Listed below are the outward shift of the neighbours, defect formation energy and maximum shift of a host atom of 12 point defects in crystals that contain silicon. All values were calculated with PET-OMat-S in UPET 0.3.1.

| crystal | crystal structure | defect | mean outward shift of neighbours (Å) | defect formation energy (eV) | max. shift of a host atom (Å) |
|---|---|---|---|---|---|
| WMo3Si4Ge4 | P4mm | W-on-Mo antisite (next to 5 Ge and 5 Si), cell of 24 atoms | 0.002 | 0.523 | 0.005 |
| WMo2Si6 | C222 | Si-on-W antisite, cell of 36 atoms | 0.001 | 4.180 | 0.052 |
| Si2Ge5Sn | P3m1 | Sn-on-Ge antisite (next to 4 Si), cell of 32 atoms | 0.113 | 0.284 | 0.141 |
| Hf2SiSnO8 | I-4m2 | Hf vacancy (4-fold site), cell of 23 atoms | 0.015 | 16.895 | 0.250 |
| Si5Ge4Sn3 | P3m1 | Si vacancy (site 4 of 5), cell of 35 atoms | -0.038 | 2.922 | 0.309 |
| Si3GeSnC3 | R3m | Si vacancy (site 3 of 3), cell of 31 atoms | 0.085 | -0.411 | 0.359 |
| SrTiSi2 | Pmc2_1 | Sr vacancy, cell of 31 atoms | -0.049 | 2.049 | 0.388 |
| SiSnC2 | P3m1 | C vacancy (next to 3 Si and 1 Sn), cell of 31 atoms | 0.280 | 2.319 | 0.474 |
| Si2GeSnC2 | P3m1 | Ge vacancy (site 1 of 2), cell of 47 atoms | -0.450 | -0.110 | 0.494 |
| Si3Ge2SnN8 | Pm | N vacancy (site 1 of 8), cell of 27 atoms | -0.018 | 3.098 | 0.542 |
| TiIrSi2 | Pmc2_1 | Ir vacancy, cell of 31 atoms | -0.148 | 1.373 | 1.047 |
| Hf5SiN8 | F-43m | Si-on-N antisite (next to 4 Hf), cell of 28 atoms | 0.387 | 5.149 | 1.185 |

Across the table, the defect formation energy gives no clear indication of the outward shift of the neighbours. In the table, the largest outward shift of the neighbours belongs to the Si-on-N antisite in Hf5SiN8 (0.387 Å) and the smallest outward shift of the neighbours to the Ge vacancy in Si2GeSnC2 (-0.450 Å).

Defect energies are for neutral defects, with atoms exchanged with the pure elements.